# Refractive index, mean nearest-neighbour distance and bulk modulus in a set of crystals of two elements

Here we have 18 crystals of two elements, and for each of them the refractive index, mean nearest-neighbour distance and bulk modulus as calculated with LDA. The calculations were run in VASP 6.6.1.

```
crystal             long-wavelength refractive index  mean nearest-neighbour distance (Å)  bulk modulus (GPa)
CsCl (CsCl type)                                 1.8                                3.443                  25
KCl (CsCl type)                                  1.7                                3.153                  29
MgTe (wurtzite)                                  2.4                                2.763                  39
CaTe (rock salt)                                 2.7                                3.111                  44
SrSe (rock salt)                                 2.4                                3.067                  50
AlAs (zinc blende)                               3.1                                2.444                  75
AlAs (wurtzite)                                  3.1                                2.442                  75
MgS (rock salt)                                  2.3                                2.566                  84
ZnS (zinc blende)                                2.5                                2.298                  86
AlP (wurtzite)                                   2.9                                2.354                  90
AlP (zinc blende)                                2.9                                2.357                  90
CdF2 (fluorite)                                  1.7                                2.302                 129
CaO (rock salt)                                  2.0                                2.360                 130
MgO (zinc blende)                                1.7                                1.959                 132
BP (zinc blende)                                 3.0                                1.948                 175
GaN (NiAs type)                                  2.9                                2.111                 237
ZrO2 (fluorite)                                  2.4                                2.179                 270
BN (wurtzite)                                    2.1                                1.551                 402
```

If we separate out the 4 crystals that contain aluminium, their mean refractive index is 3.0, against 2.3 for the rest. The refractive index and the mean nearest-neighbour distance do not appear to be connected in any evident way here.